# Crystals of space group P4/mmm: degree of spin polarisation near the Fermi level, net spin moment per atom and density of states near the Fermi level

For 16 crystals of space group P4/mmm, degree of spin polarisation near the Fermi level, net spin moment per atom and density of states near the Fermi level were calculated with WC using FLEUR MaX-R8.1. The results are tabulated below. All structures had been relaxed with PBE before these calculations. Mean atomic masses follow from the chemical formulas and are not results of the calculations.

```
crystal    degree of spin polarisation (%)  mean atomic mass (u)  net moment per atom (μB)  DOS within 0.2 eV of the Fermi level (states/eV per atom)
Ba2TaRuO6                            32.87                    65                     0.104                                                        0.3
TiCrN2                                9.03                    32                     0.617                                                        0.4
ZrCrN2                               25.16                    43                     0.718                                                        0.4
HfCrCN                               45.97                    64                     0.557                                                        0.5
MnGa                                 27.19                    62                     1.235                                                        0.5
Ta4Co2WMo                            45.89                   140                     0.252                                                        0.6
Fe3Ni2                               31.86                    57                     1.781                                                        0.7
Fe6PtGe                              23.93                    75                     1.797                                                        0.8
FeCo2Ni                              63.08                    58                     1.619                                                        0.9
Fe2Co2N                              41.07                    49                     1.548                                                        0.9
Fe2NiRh                              72.01                    68                     1.880                                                        1.0
Fe4Co3Ni                             71.85                    57                     2.124                                                        1.1
Fe3Co2Ni                             71.96                    57                     2.068                                                        1.1
Co2NiCu3                             60.75                    61                     0.608                                                        1.1
TiTaCo6                              47.76                    73                     0.505                                                        1.2
Co2Cu                                80.24                    60                     1.191                                                        1.5
```

In most cases, the density of states near the Fermi level increases as the degree of spin polarisation near the Fermi level does. Against this tendency, Ba2TaRuO6 has a higher degree of spin polarisation near the Fermi level than Fe6PtGe (32.87 % against 23.93 %) and still a lower density of states near the Fermi level (0.3 states/eV per atom against 0.8 states/eV per atom). The mean degree of spin polarisation near the Fermi level is 60.32 % for the 8 crystals that contain cobalt and 33.50 % for the remainder.